Here we compare maximum atomic spin moment, density of states near the Fermi level and formation energy for 8 crystals of three elements. The values come from calculations with PBE, run in the unnamed code.

| crystal | structure | max. spin moment of an atom (μB) | DOS within 0.2 eV of the Fermi level (states/eV per atom) | formation energy (eV/atom) |
|---|---|---|---|---|
| MnRh2Sn | Heusler | 3.8 | 0.48 | −0.413 |
| FeCo2Au4 | R-3m | 2.9 | 1.06 | 0.255 |
| FeNiCl4 | Cmmm | 3.4 | 0.78 | −0.660 |
| TiMnCo2 | Heusler | 3.0 | 0.49 | −0.293 |
| Ni2Pd2Rh3 | R3m | 0.8 | 1.66 | 0.051 |
| NbCr3C4 | Pmmm | 1.4 | 0.82 | −0.017 |
| Mn5FeSn2 | Amm2 | 1.8 | 0.84 | 0.109 |
| Co3NiPt4 | Im-3m | 2.1 | 1.62 | 0.066 |

In most cases, the density of states near the Fermi level is higher when the formation energy is higher. This is a tendency, not a law. Not every crystal fits. FeCo2Au4 has a higher formation energy than Ni2Pd2Rh3 (0.255 eV/atom against 0.051 eV/atom), but a lower density of states near the Fermi level (1.06 states/eV per atom against 1.66 states/eV per atom). Of all the crystals here, FeCo2Au4 has the highest formation energy. Its value is 0.255 eV/atom. The lowest formation energy is that of FeNiCl4, −0.660 eV/atom.